## Calculated density and volume per atom for crystals that contain zirconium

This table holds density and volume per atom for 10 crystals that contain zirconium. The values come from PET-OMAD-S calculations in UPET. Unlike the other columns, the mean atomic mass follows directly from the formula.

| crystal | structure | density (g/cm³) | mean atomic mass (u) | volume per atom (Å³) |
|---|---|---|---|---|
| ZrTi2C3 | I4/mmm | 5.634 | 37.2 | 11.0 |
| ZrO2 | Pca2_1 | 6.084 | 41.1 | 11.2 |
| Sr2ZrTiO6 | I4/m | 5.365 | 41.0 | 12.7 |
| ZrH | P4_2/mmc | 6.027 | 46.1 | 12.7 |
| BaZr2PbO6 | P4/mmm | 7.178 | 62.3 | 14.4 |
| Ba3Zr2HfO9 | Cmmm | 6.986 | 61.1 | 14.5 |
| Ba3Zr2O7 | I4/mmm | 6.180 | 58.9 | 15.8 |
| ZrIr2 | cubic Laves | 15.945 | 158.6 | 16.5 |
| Zr3Hf | P6_3/mmc | 8.428 | 113.0 | 22.3 |
| BaZrPI | R3m | 5.789 | 96.6 | 27.7 |

The volume per atom is largest for BaZrPI (27.7 Å³) and smallest for ZrTi2C3 (11.0 Å³). Where the mean atomic mass is higher, the volume per atom is mostly larger as well. Compare BaZr2PbO6 and Ba3Zr2O7: the mean atomic mass is 62.3 u against 58.9 u, the volume per atom 14.4 Å³ against 15.8 Å³, so BaZr2PbO6 combines a higher mean atomic mass with a volume per atom that is smaller. ZrIr2 and BaZrPI also deviate. The mean atomic mass of ZrIr2 is higher (158.6 u against 96.6 u), but its volume per atom, 16.5 Å³, is smaller than the 27.7 Å³ of BaZrPI.